Crystals that contain hydrogen: computed minimum direct gaps

We calculated the minimum direct gaps of 11 crystals that contain hydrogen. The method was PBE, and the program was Quantum ESPRESSO. The results are in the table. We did not calculate the mean atomic mass. We read it off the chemical formula.

```
crystal	structure	mean atomic mass (u)	minimum direct gap (eV)
Ba3CaH8	Pm-3m	38.3	0.579
AgHF2	R-3m	36.7	1.690
KInH2O2	Amm2	31.3	1.389
KAgH2O2	Pm	30.2	1.183
CsAgH4SO5	Cm	29.7	3.365
CsKH4SO5	Cm	24.0	4.309
NaZnP2HO7	P-1	21.9	4.646
ScHO	Fddd	20.7	2.149
KLiH2O2	Pm	13.3	3.079
PH4F	P6_3mc	9.0	5.647
LiH	P6_3/mmc	4.0	3.078
```

The largest minimum direct gap belonged to PH4F. It came to 5.647 eV. The smallest belonged to Ba3CaH8, at 0.579 eV. A larger minimum direct gap generally went with a lower mean atomic mass. This was a tendency, not a strict rule. The tendency failed for NaZnP2HO7 and LiH. NaZnP2HO7 had a larger minimum direct gap (4.646 eV against 3.078 eV). But its mean atomic mass of 21.9 u was higher than the 4.0 u of LiH.